**Crystals of three elements: calculated Young's modulus, formation energy and bulk modulus**

Calculations with PET-OMat-S, carried out in UPET, provide the Young's modulus, formation energy and bulk modulus of the 11 crystals of three elements listed below.

\begin{tabular}{lrrr}
\hline
crystal & Young's modulus (GPa) & formation energy (eV/atom) & bulk modulus (GPa) \\
\hline
GeSn2C (Pm) & 41.4 & 0.49 & 38.74 \\
Ni3Ag4Rh (R3m) & 126.8 & 0.23 & 135.10 \\
Si8GeSn3 (P1) & 107.1 & 0.09 & 67.16 \\
CoCuGe2 (Pmn2\_1) & 106.8 & -0.05 & 120.95 \\
MnFePd2 (Pmmm) & 251.5 & -0.08 & 150.69 \\
CuAuSn2 (Imm2) & 73.3 & -0.12 & 75.30 \\
Li3Mg3Ag2 (Amm2) & 33.3 & -0.17 & 34.29 \\
CoMoSi4 (R-3m) & 199.8 & -0.24 & 162.33 \\
Mn3Cd2Te5 (R3m) & 31.5 & -0.24 & 35.35 \\
Hf3MoSi4 (Pm) & 234.0 & -0.65 & 160.43 \\
Ca3AsBr3 (Pm-3m) & 57.4 & -1.87 & 34.56 \\
\hline
\end{tabular}

- The formation energy ranges from -1.87 eV/atom for Ca3AsBr3 to 0.49 eV/atom for GeSn2C.
- The values of formation energy do not follow those of bulk modulus in any recognizable pattern here.
- A close match in bulk modulus does not imply a close match in formation energy. The bulk modulus of Li3Mg3Ag2 is 34.29 GPa and that of Ca3AsBr3 is 34.56 GPa, while the corresponding formation energies are -0.17 eV/atom and -1.87 eV/atom.
- For the 3 crystals in the table that contain germanium, the mean formation energy amounts to 0.18 eV/atom. The remaining crystals average -0.39 eV/atom.